Density of states near the Fermi level and distance to the site's neighbours for a set of sulfur-doped crystals

Each row gives density of states near the Fermi level and distance to the site's neighbours for one of 15 sulfur-doped crystals. The values come from PBE calculations in the unnamed plane-wave code.

\begin{tabular}{lrrrr}
\hline
crystal & crystal structure & defect & DOS within 0.4 eV of the Fermi level (states/eV per atom) & mean distance to neighbours (Å) \\
\hline
TaNbN2 & Imm2 & S-doped, cell of 32 atoms & 0.10 & 2.344 \\
Ta2NbN3 & P-6 & S-doped, cell of 36 atoms & 0.18 & 2.342 \\
Hf3NbC4 & R-3m & S-doped, cell of 32 atoms & 0.23 & 2.472 \\
Hf5C3N2 & R-3m & S-doped, cell of 30 atoms & 0.23 & 2.515 \\
Hf5C2N3 & R-3m & S-doped, cell of 30 atoms & 0.25 & 2.509 \\
Ca2InN & Cmcm & S-doped, cell of 32 atoms & 0.26 & 2.709 \\
Sr2MgReO6 & Fm-3m & S-doped, cell of 40 atoms & 0.30 & 2.275 \\
Zr4HfTiN6 & Cm & S-doped, cell of 36 atoms & 0.32 & 2.450 \\
Hf2TiNb3N6 & P3m1 & S-doped, cell of 48 atoms & 0.33 & 2.384 \\
Au2PbP2 & Cmcm & S-doped, cell of 30 atoms & 0.34 & 2.368 \\
Sn4As3P & Pm-3m & S-doped, cell of 32 atoms & 0.37 & 2.954 \\
AlWMo2N4 & Cm & S-doped, cell of 24 atoms & 0.38 & 2.419 \\
HfNb3C2N2 & P-6m2 & S-doped, cell of 32 atoms & 0.39 & 2.421 \\
TaWMoP3 & P3m1 & S-doped, cell of 24 atoms & 0.44 & 2.504 \\
Nb2CN & Imm2 & S-doped, cell of 32 atoms & 0.48 & 2.388 \\
\hline
\end{tabular}

No clear link between the density of states near the Fermi level and the distance to the site's neighbours is seen here. Averaged over the 3 crystals that contain phosphorus, the density of states near the Fermi level is 0.38 states/eV per atom. Over the remaining crystals it is 0.29 states/eV per atom.